Crystals of three elements, densities

Calculated values, PBE in VASP 6.6.1: densities for 14 crystals of three elements, one row per crystal. Unlike the other columns, the mean atomic mass is not computed but read off the formula.

```json
[
  {"crystal": "Mg4CdO5 (R-3m)", "density (g/cm³)": 4.632, "mean atomic mass (u)": 29.0},
  {"crystal": "FeCoNi2 (I-4m2)", "density (g/cm³)": 8.699, "mean atomic mass (u)": 58.0},
  {"crystal": "GaIn3N4 (P3m1)", "density (g/cm³)": 6.498, "mean atomic mass (u)": 58.8},
  {"crystal": "ZnSnSe2 (R-3m)", "density (g/cm³)": 6.066, "mean atomic mass (u)": 85.5},
  {"crystal": "Ga4As3P (Amm2)", "density (g/cm³)": 4.830, "mean atomic mass (u)": 66.8},
  {"crystal": "HgCdTe2 (P-4m2)", "density (g/cm³)": 6.444, "mean atomic mass (u)": 142.1},
  {"crystal": "Fe4Ni3Pt (C2/m)", "density (g/cm³)": 10.278, "mean atomic mass (u)": 74.3},
  {"crystal": "Li6ZnO4 (P4_2/nmc)", "density (g/cm³)": 2.813, "mean atomic mass (u)": 15.5},
  {"crystal": "RbNbO3 (cubic perovskite)", "density (g/cm³)": 5.579, "mean atomic mass (u)": 45.3},
  {"crystal": "TaNbP2 (Imm2)", "density (g/cm³)": 8.732, "mean atomic mass (u)": 84.0},
  {"crystal": "Hg2NF (R3m)", "density (g/cm³)": 8.869, "mean atomic mass (u)": 108.5},
  {"crystal": "Cd2TeSe (R3m)", "density (g/cm³)": 5.432, "mean atomic mass (u)": 107.8},
  {"crystal": "ScB5P (P4mm)", "density (g/cm³)": 2.567, "mean atomic mass (u)": 18.6},
  {"crystal": "Ti2MnB6 (R-3m)", "density (g/cm³)": 4.767, "mean atomic mass (u)": 23.9}
]
```

The density of Fe4Ni3Pt, 10.278 g/cm³, is the highest density here, while that of ScB5P, 2.567 g/cm³, is the lowest density. On the whole the mean atomic mass goes up with the density, with some exceptions. One exception is FeCoNi2: its density is higher than that of Cd2TeSe (8.699 g/cm³ against 5.432 g/cm³), yet its mean atomic mass is lower (58.0 u against 107.8 u). The lower density of Cd2TeSe comes from the space its atoms take. The volume per atom is 32.97 Å³ for Cd2TeSe and 11.08 Å³ for FeCoNi2, which more than offsets the heavier atoms of Cd2TeSe. For GaIn3N4 and HgCdTe2 the density is almost the same (6.498 g/cm³, 6.444 g/cm³). The mean atomic mass is not: 58.8 u for GaIn3N4, 142.1 u for HgCdTe2. I split the table: the 3 crystals that contain oxygen average 4.341 g/cm³ in density, the remaining ones 6.653 g/cm³. PBE usually gives volumes slightly larger than measured, so these densities are likely a bit too low.